## Films with (100) faces: band gap and ionisation energy

Here you will find 10 films with (100) faces with their band gap and ionisation energy, each value calculated using PBE0@PBE as implemented in GPAW 26.7.0. The crystal structures were relaxed beforehand with r2SCAN, a different method from the one used for the values here.

\begin{tabular}{lrrrr}
\hline
crystal & crystal structure & film & band gap (eV) & ionisation energy (eV) \\
\hline
BaCdAsF(100) & P4/nmm & 4.4 Å & 2.10 & 4.4 \\
Al2GaInN4(100) & I-4 & 9.0 Å & 2.20 & 6.0 \\
SiGe(100) & Ama2 & 7.8 Å, H-capped & 2.42 & 5.2 \\
Si2Sn(100) & I-4m2 & 4.1 Å, H-capped & 2.78 & 5.5 \\
ZnCdTe2(100) & Pmn2\_1 & 9.0 Å & 3.23 & 6.2 \\
Sr2HfSnO6(100) & I4/m & 8.5 Å & 4.97 & 7.7 \\
SiGeO4(100) & Cmmm & 9.2 Å & 5.41 & 9.6 \\
BaZrO3(100) & I4/mcm & 9.0 Å & 6.00 & 7.4 \\
SrBrF(100) & P4/nmm & 8.3 Å & 6.12 & 7.2 \\
SiO2(100) & P4\_12\_12 & 5.0 Å & 8.50 & 10.3 \\
\hline
\end{tabular}

The highest ionisation energy in the table belongs to SiO2(100), at 10.3 eV. At the other end, BaCdAsF(100) has the lowest ionisation energy, at 4.4 eV. There is a general tendency for a higher ionisation energy to go with a larger band gap. Do not expect it to hold for every pair.

The trend does not hold for Sr2HfSnO6(100) compared with SrBrF(100). Although Sr2HfSnO6(100) has the higher ionisation energy, 7.7 eV against 7.2 eV, its band gap of 4.97 eV is smaller than the 6.12 eV of SrBrF(100). Among these crystals, 4 contain oxygen. Their mean ionisation energy is 8.8 eV, while the rest have a mean ionisation energy of 5.8 eV.